The table below holds the maximum gap near the Fermi level, outward shift of the neighbours and maximum shift of a host atom for 9 point defects in crystals that contain indium. All values are computed with PBEsol in VASP.

```
crystal	crystal structure	defect	max. gap near the Fermi level (eV)	mean outward shift of neighbours (Å)	max. shift of a host atom (Å)
Rb3InS3	C2/m	Rb vacancy (next to 6 S), cell of 27 atoms	2.4	0.171	0.47
AlInBN3	Cm	In-on-Al antisite (site 1 of 2), cell of 36 atoms	0.8	0.202	0.30
Al3InO6	R-3	In-on-Al antisite (site 2 of 2), cell of 30 atoms	3.3	0.166	0.27
GaInCu2O4	P-3m1	Ga vacancy, cell of 31 atoms	0.3	0.200	0.23
TaInO4	P2/c	In-on-Ta antisite, cell of 24 atoms	3.4	0.135	0.21
Al2GaInO6	Cm	O vacancy (next to 3 Al), cell of 29 atoms	1.4	0.033	0.17
Al3In2As5	R3m	In-on-Al antisite (site 2 of 3), cell of 30 atoms	0.6	0.133	0.15
ScInN2	P2/m	In vacancy (site 2 of 2), cell of 23 atoms	1.6	0.106	0.12
In2CdSe4	P-42m	In-on-Cd antisite, cell of 28 atoms	0.8	-0.022	0.04
```

I see a tendency for crystals with a larger maximum shift of a host atom to have a larger outward shift of the neighbours too, with some exceptions. This does not hold for the Rb vacancy in Rb3InS3 and the In-on-Al antisite in AlInBN3: the Rb vacancy in Rb3InS3 has the larger maximum shift of a host atom of the two, 0.47 Å against 0.30 Å, and still the smaller outward shift of the neighbours, 0.171 Å against 0.202 Å. In this table the In-on-Al antisite in AlInBN3 reaches the largest outward shift of the neighbours, 0.202 Å, while the In-on-Cd antisite in In2CdSe4 has the smallest outward shift of the neighbours, -0.022 Å.